Maximum atomic spin moment and volume per atom for crystals of two elements

I calculated the maximum atomic spin moment and volume per atom for 10 crystals of two elements with optB88-vdW, using SIESTA 5.4.2, and list the results below.

| crystal | structure | max. spin moment of an atom (μB) | volume per atom (Å³) |
|---|---|---|---|
| FeCl3 | R-3 | 3.8 | 23.1 |
| CrCl2 | Pnn2 | 3.8 | 22.1 |
| CoCl2 | CdI2 type | 2.5 | 20.4 |
| FePt3 | Cu3Au type | 3.2 | 15.1 |
| FePd3 | Cu3Au type | 3.4 | 14.7 |
| FePt | P4/mmm | 2.9 | 14.1 |
| FeRu | Fd-3m | 2.0 | 12.8 |
| FeCo | CsCl type | 2.8 | 11.5 |
| MnFe3 | Cmmm | 2.3 | 11.2 |
| FeO | P4_2/mmc | 2.1 | 10.1 |

I see a general tendency for volume per atom and maximum atomic spin moment to increase together. The tendency does not hold for CoCl2 and FePd3. Although CoCl2 has the larger volume per atom, 20.4 Å³ compared with 14.7 Å³, its maximum atomic spin moment of 2.5 μB is smaller than the 3.4 μB of FePd3. I see the same kind of exception when comparing FeRu with MnFe3. The volume per atom of FeRu is larger, 12.8 Å³ against 11.2 Å³, yet the maximum atomic spin moment of FeRu is smaller, 2.0 μB against 2.3 μB for MnFe3. Of all entries, FeCl3 shows the largest volume per atom (23.1 Å³) and FeO the smallest (10.1 Å³).